Point defects in crystals that contain silicon: gap between filled and empty levels and maximum atomic spin moment

Below are the gap between filled and empty levels and maximum atomic spin moment of 6 point defects in crystals that contain silicon, each calculated with r2SCAN using VASP 6.6.1. I used structures that had already been relaxed with PBEsol.

```
crystal  crystal structure                                     defect  gap between filled and empty levels (eV)  max. spin moment of an atom (μB)
SiGeO4                Cmmm                  V-doped, cell of 24 atoms                                       1.3                              1.01
SnSiO4                Cmmm                  N-doped, cell of 24 atoms                                       1.4                              0.58
HfSiO4               P-6m2                  P-doped, cell of 36 atoms                                       1.6                              0.35
SiO2              P4_32_12                                    12.5% B                                       0.3                              0.22
MgSiN2               I-42d                                     25% Al                                       0.0                              0.16
Si3N4                 P31c  N vacancy (site 4 of 4), cell of 27 atoms                                       0.0                              0.12
```

The maximum atomic spin moment and the gap between filled and empty levels tend to rise together in this table. Compare V-doped SiGeO4 with P-doped HfSiO4: V-doped SiGeO4 has the larger maximum atomic spin moment (1.01 μB versus 0.35 μB), but a gap between filled and empty levels (1.3 eV) that is smaller than that of P-doped HfSiO4 (1.6 eV).